Calculated formation energy, volume per atom and density for crystals that contain iron

For 13 crystals that contain iron, formation energy, volume per atom and density were computed with MACE-MPA-0, using MACE, and are collected below. The mean atomic mass follows from the formula alone and is not an output of the runs.

| crystal | formation energy (eV/atom) | volume per atom (Å³) | density (g/cm³) | mean atomic mass (u) |
|---|---|---|---|---|
| VFeSb (half-Heusler) | −0.120 | 16.20 | 7.8 | 76.18 |
| FeCo3Cu3W (P-4m2) | 0.155 | 11.82 | 10.7 | 75.89 |
| Fe9NiSn2 (Cmmm) | 0.106 | 13.18 | 8.4 | 66.56 |
| Mn2Fe2Ni3Pd (Pmmm) | −0.036 | 12.38 | 8.5 | 63.01 |
| Mn4FeCoGe2 (P-4m2) | −0.134 | 11.87 | 8.4 | 59.97 |
| ZnFeCo2 (P4/mmm) | −0.046 | 11.94 | 8.3 | 59.77 |
| FeNi3 (Pmmn) | −0.075 | 11.13 | 8.6 | 57.98 |
| FeNi2 (CdI2 type) | −0.024 | 11.28 | 8.5 | 57.74 |
| Fe4Co3Ni (Cmmm) | −0.022 | 11.68 | 8.2 | 57.36 |
| FeNiB (Amm2) | −0.260 | 8.97 | 7.7 | 41.78 |
| Fe2Si5 (P4/mmm) | −0.256 | 13.28 | 4.5 | 36.02 |
| FeCoB2 (P2_1/m) | −0.370 | 7.76 | 7.3 | 34.10 |
| CrFeB2 (Pmc2_1) | −0.389 | 8.08 | 6.7 | 32.37 |

Crystals with a higher density tend to have a higher formation energy as well, though not in every case. Compared with Fe4Co3Ni, FeNi3 has a higher density, 8.6 g/cm³ against 8.2 g/cm³, and nevertheless a lower formation energy, −0.075 eV/atom against −0.022 eV/atom. A further pair goes against the trend as well. Compared with Fe9NiSn2, Mn2Fe2Ni3Pd has the higher density, 8.5 g/cm³ against 8.4 g/cm³, but its formation energy, at −0.036 eV/atom, is lower than the 0.106 eV/atom of Fe9NiSn2. Range of density: from 4.5 g/cm³ for Fe2Si5 up to 10.7 g/cm³ for FeCo3Cu3W.